For 7 crystals of space group P-43m that contain tin, the band gap, mean nearest-neighbour distance and formation energy were calculated with PBE, using VASP 6.6.1, and are given in the following table.

\begin{tabular}{lrrr}
\hline
crystal & band gap (eV) & mean nearest-neighbour distance (Å) & formation energy (eV/atom) \\
\hline
Rb4SnS4 & 1.9 & 2.86 & -0.947 \\
Sn3C5 & 0.0 & 1.86 & 1.156 \\
Si3Ge4Sn & 0.2 & 2.47 & 0.066 \\
K4SnS4 & 1.8 & 2.79 & -0.948 \\
In7Cu4Sn & 0.0 & 2.77 & -0.014 \\
Cs4SnS4 & 2.2 & 2.93 & -0.985 \\
Cu4SnAs4 & 0.0 & 2.43 & 0.161 \\
\hline
\end{tabular}

A larger mean nearest-neighbour distance goes, as a rule, with a larger band gap. Of In7Cu4Sn and Si3Ge4Sn, it is In7Cu4Sn that has the larger mean nearest-neighbour distance (2.77 Å, against 2.47 Å for Si3Ge4Sn). Its band gap, however, is smaller: 0.0 eV against 0.2 eV. Although the mean nearest-neighbour distance of K4SnS4 (2.79 Å) is close to that of In7Cu4Sn (2.77 Å), their band gap differs markedly: 1.8 eV against 0.0 eV. The mean band gap is 2.0 eV over the 3 crystals that contain sulfur and 0.1 eV over the remaining ones. In the series K4SnS4 1.8 eV, Rb4SnS4 1.9 eV, Cs4SnS4 2.2 eV, a single element is replaced by the next one down its group, and the band gap rises at each step.